This report covers 11 films that contain indium. Their mean nearest-neighbour distance and surface energy were obtained from PET-MAD-S 1.6 calculations carried out with UPET.

```
crystal            crystal structure    film  mean nearest-neighbour distance (Å)  surface energy (J/m²)
Sc4InN5(100)                    C2/m   4.6 Å                                 2.01                   3.56
Al2GaIn2P5(11-20)                R3m   8.0 Å                                 2.37                   0.80
Ga3InAs4(010)                     Cm   4.1 Å                                 2.43                   0.48
InP(10-10)                  wurtzite   3.6 Å                                 2.48                   0.50
InC(0001)                   P6_3/mmc  10.0 Å                                 2.22                   0.51
Ti2InC(11-20)               P6_3/mmc   6.2 Å                                 2.26                   2.32
AlGa2InP4(010)                    Cm   9.8 Å                                 2.36                   0.75
InAg(11-20)                  WC type   7.9 Å                                 2.84                   0.54
AlInO3(11-20)                    R3c   7.8 Å                                 1.90                   1.50
Li2InSbSe4(100)                I-4m2   8.4 Å                                 2.64                   0.29
AlInSbAs(11-20)                  R3m   3.9 Å                                 2.51                   0.21
```

The mean nearest-neighbour distance and the surface energy broadly run against each other here. Where the mean nearest-neighbour distance is larger, the surface energy is mostly lower. Compare Al2GaIn2P5(11-20) with InC(0001). Although Al2GaIn2P5(11-20) has a larger mean nearest-neighbour distance (2.37 Å versus 2.22 Å), its surface energy is higher (0.80 J/m² versus 0.51 J/m²). The surface energy spans the range from 0.21 J/m² for AlInSbAs(11-20) to 3.56 J/m² for Sc4InN5(100).